Using VASP with PBEsol, maximum atomic spin moment and density of states near the Fermi level were computed for 9 copper-doped crystals, and these values make up the table below.

```
crystal       crystal structure                      defect  max. spin moment of an atom (μB)  DOS within 0.4 eV of the Fermi level (states/eV per atom)
Co3Rh                Cu3Au type  Cu-doped, cell of 32 atoms                              1.70                                                       1.35
MnNi9Pt2                   Cmmm  Cu-doped, cell of 24 atoms                              3.18                                                       1.34
Mn2Fe2CoNi11               Pmmm  Cu-doped, cell of 32 atoms                              3.14                                                       1.05
Mg2VO4                   spinel  Cu-doped, cell of 28 atoms                              0.88                                                       0.34
FeCo                       R-3m  Cu-doped, cell of 32 atoms                              2.41                                                       1.22
MgMnMo2N4                 P-3m1  Cu-doped, cell of 32 atoms                              1.98                                                       0.28
MnNi3                Cu3Au type  Cu-doped, cell of 32 atoms                              3.01                                                       1.12
FePd3                Cu3Au type  Cu-doped, cell of 32 atoms                              3.22                                                       1.05
Ni                          fcc  Cu-doped, cell of 27 atoms                              0.65                                                       1.49
```

At the top of the range stands Cu-doped FePd3, with a maximum atomic spin moment of 3.22 μB. At the bottom stands Cu-doped Ni, with 0.65 μB. For this set, knowing maximum atomic spin moment tells us little about density of states near the Fermi level.